Table of mean nearest-neighbour distance, surface energy, band gap and electron affinity for films that contain cadmium

The table lists the mean nearest-neighbour distance, surface energy, band gap and electron affinity of 10 films that contain cadmium. All values were calculated with r2SCAN in VASP 6.6.1.

```
crystal,crystal structure,film,mean nearest-neighbour distance (Å),surface energy (J/m²),band gap (eV),electron affinity (eV)
CdCu2GeSe4(100),I-42m,8.6 Å,2.36,0.72,0.807,4.8
CdSb2(100),Pna2_1,11.3 Å,2.81,0.26,1.035,3.5
Tl2CdGeTe4(100),I-42m,12.5 Å,2.86,0.18,1.082,4.5
Cd5TeSe2S2(100),I-4m2,8.6 Å,2.58,0.35,1.528,4.1
CdPbSeS(10-10),P6_3mc,10.7 Å,2.66,0.21,1.838,3.7
CdS(11-20),wurtzite,8.3 Å,2.49,0.42,2.293,4.1
Cd3Se2S(100),Imm2,4.3 Å,2.51,0.33,2.354,3.7
CdZnS2(11-20),R3m,5.9 Å,2.33,0.48,2.459,3.7
ZnBeCdSe3(11-20),P3m1,4.0 Å,2.30,0.24,2.959,3.3
Cs2MgCdBr6(10-10),P-3m1,6.6 Å,2.88,0.10,4.178,1.9
```

In most pairs of crystals, the one with the larger mean nearest-neighbour distance has the lower surface energy. Cd5TeSe2S2(100) and ZnBeCdSe3(11-20) break the tendency. With 2.58 Å, the mean nearest-neighbour distance of Cd5TeSe2S2(100) is larger than the 2.30 Å of ZnBeCdSe3(11-20). Its surface energy, 0.35 J/m², is higher than the 0.24 J/m² of ZnBeCdSe3(11-20).